This table gives the Fermi velocity and mean nearest-neighbour distance of 10 crystals of two elements, as obtained from MS2 calculations carried out in GPAW 26.7.0. The mean atomic mass in the table is not a result of the calculations. It follows directly from the chemical formula.

| crystal | mean atomic mass (u) | mean Fermi velocity (×10⁵ m/s) | mean nearest-neighbour distance (Å) |
|---|---|---|---|
| LiHg (CsCl type) | 104 | 12.1 | 2.83 |
| LiAl2 (fluorite) | 20 | 11.4 | 2.57 |
| BN (WC type) | 12 | 9.1 | 1.80 |
| Rh2As (antifluorite) | 94 | 8.3 | 2.46 |
| TaAu (P4/mmm) | 189 | 6.3 | 2.87 |
| ScCu (CsCl type) | 54 | 5.1 | 2.80 |
| CuRu2 (fluorite) | 89 | 3.5 | 2.42 |
| GaNi3 (Cu3Au type) | 61 | 3.3 | 2.50 |
| Zr3Cu (Cu3Au type) | 84 | 2.8 | 3.03 |
| TiH2 (fluorite) | 17 | 2.0 | 1.91 |

At the two ends of the range in Fermi velocity are LiHg, with 12.1 ×10⁵ m/s, and TiH2, with 2.0 ×10⁵ m/s. The Fermi velocity does not follow the mean atomic mass in any obvious way here. The 3 crystals that contain copper have a mean Fermi velocity of 3.8 ×10⁵ m/s, compared with 7.5 ×10⁵ m/s for the remaining crystals.